The table lists formation energy, shear modulus, elastic constant C44 and bulk modulus for 15 crystals of four elements. All values were calculated with MACE-MPA-0 in MACE.

| crystal | structure | formation energy (eV/atom) | shear modulus (GPa) | C44 (GPa) | bulk modulus (GPa) |
|---|---|---|---|---|---|
| Cr2WMoN4 | P3m1 | -0.38 | 172 | 163.40 | 373.79 |
| V4Fe7RhSi4 | P-43m | -0.50 | 104 | 126.89 | 297.99 |
| Zr2NbW3N6 | P3m1 | -0.71 | 47 | 96.10 | 243.41 |
| HfTiAl4C5 | R3m | -0.39 | 111 | 103.63 | 204.24 |
| MnAlCoSi | F-43m | -0.45 | 96 | 116.48 | 184.44 |
| La2AlGaO6 | R-3 | -3.15 | 92 | 86.85 | 180.24 |
| YSc2InN4 | R-3m | -1.30 | 107 | 94.20 | 175.08 |
| Sr2MgReO6 | Fm-3m | -2.61 | 68 | 69.07 | 125.80 |
| ZnCd2CuO4 | P3m1 | -1.03 | 20 | 15.14 | 104.92 |
| BaHfSO2 | P4/mmm | -2.85 | 56 | 34.28 | 98.50 |
| ZrHfTiS6 | P3m1 | -1.21 | 53 | 26.96 | 94.22 |
| AlGa3In4P8 | P3m1 | -0.33 | 34 | 31.83 | 72.73 |
| CaMgV2P4 | P4/mmm | -0.34 | 43 | 30.05 | 70.25 |
| In4SbAsP2 | R3m | -0.17 | 21 | 17.56 | 53.33 |
| CsKSnCl6 | F-43m | -1.62 | 5 | 5.29 | 7.49 |

The table shows a tendency: a higher elastic constant C44 goes mostly with a higher shear modulus. Zr2NbW3N6 and Sr2MgReO6 go against this. Zr2NbW3N6 has the higher elastic constant C44 (96.10 GPa against 69.07 GPa), yet its shear modulus is lower: 47 GPa against 68 GPa. Of the crystals listed, 3 contain nitrogen. For them the shear modulus averages 109 GPa. The remaining crystals average 59 GPa.